**Crystals of space group Amm2 that contain phosphorus: computed band gaps**

The table below lists the band gaps of 11 crystals of space group Amm2 that contain phosphorus, calculated with HSE06@PBE in GPAW. The crystal structures had been relaxed beforehand with r2SCAN, a different method from the one used here. Unlike the other columns, the mean atomic mass is taken from the formula rather than from the calculations. Calculations of this kind do not show whether all of these crystals can actually be made, and some of them exist only on paper.

| crystal | mean atomic mass (u) | band gap (eV) |
|---|---|---|
| GaIn3P4 | 67.3 | 1.271 |
| Al8Sb6AsP | 65.8 | 1.316 |
| Ga8As5P3 | 64.1 | 1.725 |
| AlGa3As3P | 61.5 | 1.716 |
| PbP2H5CI3 | 55.6 | 1.315 |
| SnP2H5CI3 | 48.2 | 1.638 |
| Al4As3P | 45.5 | 1.960 |
| GeP2H5CI3 | 44.4 | 1.555 |
| Al8As5P3 | 42.7 | 2.042 |
| Li5PS4Cl2 | 22.1 | 3.920 |
| MgSiP2O8 | 20.2 | 5.604 |

- A higher mean atomic mass mostly goes together with a smaller band gap in this table.
- Exceptions exist, such as Ga8As5P3 compared with GeP2H5CI3. The mean atomic mass of Ga8As5P3 (64.1 u) is higher than that of GeP2H5CI3 (44.4 u), but its band gap (1.725 eV) is larger than 1.555 eV.
- Of all entries, MgSiP2O8 has the largest band gap, at 5.604 eV, while GaIn3P4 has the smallest band gap, at 1.271 eV.
- Replacing one element by heavier members of the same group does not shift the band gap in one direction all the way, as shown by GeP2H5CI3 1.555 eV, SnP2H5CI3 1.638 eV, PbP2H5CI3 1.315 eV.